We calculated the mean nearest-neighbour distance and elastic constant C12 of 14 crystals of two elements with SevenNet-l3i5, using SevenNet, and collected the results in the table below.

```
crystal	mean nearest-neighbour distance (Å)	C12 (GPa)
GeO2 (P4_12_12)	1.76	4.1
BP (zinc blende)	1.97	112.1
Si5Ge7 (P3m1)	2.43	50.7
YN (rock salt)	2.46	90.1
CrNi3 (P-6m2)	2.49	236.7
Ni2Pd (P-6m2)	2.53	164.1
NbZn2 (cubic Laves)	2.67	103.8
Al3Mo (I4/mmm)	2.69	176.7
Mn3Sb (Cu3Au type)	2.70	140.5
ZrAs (rock salt)	2.74	55.9
GePb (zinc blende)	2.79	29.6
HfCu (CsCl type)	2.80	121.5
LuAl2 (cubic Laves)	2.90	61.3
CrPb2 (P6_222)	3.24	47.0
```

We found no systematic connection between the mean nearest-neighbour distance and the elastic constant C12 here. Despite a similar mean nearest-neighbour distance, 2.69 Å for Al3Mo and 2.74 Å for ZrAs, their elastic constant C12 differed markedly, at 176.7 GPa and 55.9 GPa. Grouping the crystals showed a mean elastic constant C12 of 28.1 GPa for the 3 that contain germanium, against 119.1 GPa for all others. Of the crystals listed, CrNi3 had the highest elastic constant C12 (236.7 GPa) and GeO2 the lowest (4.1 GPa).